# Defect formation energy and maximum shift of a host atom of lithium interstitials in crystals that contain germanium

The table below gives the defect formation energy and maximum shift of a host atom of 10 lithium interstitials in crystals that contain germanium. All values come from PET-MAD-S 1.6 calculations carried out in UPET 0.3.1.

```
crystal   crystal structure                             defect  defect formation energy (eV)  max. shift of a host atom (Å)
Si7Ge                   R3m  Li interstitial, cell of 33 atoms                           0.0                          0.075
SiGe6Sn3                R3m  Li interstitial, cell of 31 atoms                          -0.3                          0.117
SiGe3                  P3m1  Li interstitial, cell of 37 atoms                          -0.2                          0.056
Ge7Pb                  Pmm2  Li interstitial, cell of 33 atoms                          -0.3                          0.081
SiGeO4               C222_1  Li interstitial, cell of 25 atoms                          -1.6                          0.175
Ge3N4                 Fd-3m  Li interstitial, cell of 29 atoms                           1.3                          0.241
SiGe                 P6_3mc  Li interstitial, cell of 33 atoms                          -0.2                          0.063
SiGe3Sn4               P3m1  Li interstitial, cell of 33 atoms                          -0.5                          0.052
Ge                 P6_3/mmc  Li interstitial, cell of 33 atoms                          -0.2                          0.066
Si9Ge                    Cm  Li interstitial, cell of 31 atoms                          -0.1                          0.076
```

The maximum shift of a host atom spans a range from 0.052 Å for the Li interstitial in SiGe3Sn4 to 0.241 Å for the Li interstitial in Ge3N4. In this table the maximum shift of a host atom and the defect formation energy show no clear relation. Throughout, the defects are neutral, and the pure elements serve as the reference for the atoms that are exchanged.